Calculations with AM05 in VASP 6.6.1 were made for 11 crystals with the rock-salt structure, and the maximum zone-centre phonon frequency without LO shift, elastic constant C12 and mean nearest-neighbour distance obtained from them are listed below. The mean atomic mass was not a result of the calculations. It followed directly from the formula.

| crystal | max. phonon at Γ, no LO shift (cm⁻¹) | mean atomic mass (u) | C12 (GPa) | mean nearest-neighbour distance (Å) |
|---|---|---|---|---|
| MgS | 241 | 28.18 | 41 | 2.59 |
| TiC | 547 | 29.94 | 123 | 2.15 |
| ZrC | 442 | 51.62 | 104 | 2.33 |
| NbC | 546 | 52.46 | 130 | 2.22 |
| InN | 276 | 64.41 | 125 | 2.32 |
| SnS | 38 | 75.38 | 15 | 2.87 |
| YAs | 188 | 81.91 | 23 | 2.88 |
| HfC | 454 | 95.25 | 105 | 2.30 |
| TaC | 566 | 96.48 | 132 | 2.22 |
| SnSe | 35 | 98.84 | 10 | 2.98 |
| PbS | 59 | 119.63 | 16 | 2.96 |

Crystals with a higher maximum zone-centre phonon frequency without LO shift tended to have a higher elastic constant C12 as well. This did not hold for HfC and InN. The maximum zone-centre phonon frequency without LO shift of HfC was higher (454 cm⁻¹ against 276 cm⁻¹), while its elastic constant C12 was lower (105 GPa against 125 GPa).